Point defects in crystals that contain tin and their maximum atomic spin moment and gap between filled and empty levels

For 10 point defects in crystals that contain tin, the maximum atomic spin moment and gap between filled and empty levels were calculated with r2SCAN+D3(BJ)-ATM, using the unnamed code. The results are given in the following table.

```
crystal     crystal structure                                      defect  max. spin moment of an atom (μB)  gap between filled and empty levels (eV)
Si2Ge3SnN8                 Pm            N interstitial, cell of 29 atoms                             0.268                                       1.4
SnO2                   rutile                                     3.12% P                             0.530                                       0.9
SiGeSn2O8                  P2  Sn vacancy (site 1 of 2), cell of 47 atoms                             0.685                                       0.0
Ba3Ti2SnO9               Cmm2  Ba vacancy (site 2 of 2), cell of 29 atoms                             0.345                                       0.0
Cu2ZnSnSe4                I-4                   W-doped, cell of 40 atoms                             1.242                                       0.2
Sn2O3                       –           Sb-doped, sheet, cell of 30 atoms                             0.178                                       0.5
SnSiO4                 C222_1                Sn vacancy, cell of 23 atoms                             0.686                                       1.0
GeSnO4                   Cmmm                Ge vacancy, cell of 23 atoms                             0.521                                       0.0
Ba2ZrSnO6               Fm-3m                  Nb-doped, cell of 40 atoms                             0.379                                       0.0
Al2Ga2SnO8               C2/m                Ga vacancy, cell of 38 atoms                             0.809                                       0.1
```

A similar maximum atomic spin moment did not imply a similar gap between filled and empty levels: the Sn vacancy in SiGeSn2O8 and the Sn vacancy in SnSiO4, with 0.685 μB and 0.686 μB, had a gap between filled and empty levels of 0.0 eV and 1.0 eV respectively. Ordering the crystals by maximum atomic spin moment did not bring their gap between filled and empty levels into any evident pattern. Among the crystals in the table, 3 contain silicon. Their mean gap between filled and empty levels was 0.8 eV, while that of the others was 0.2 eV.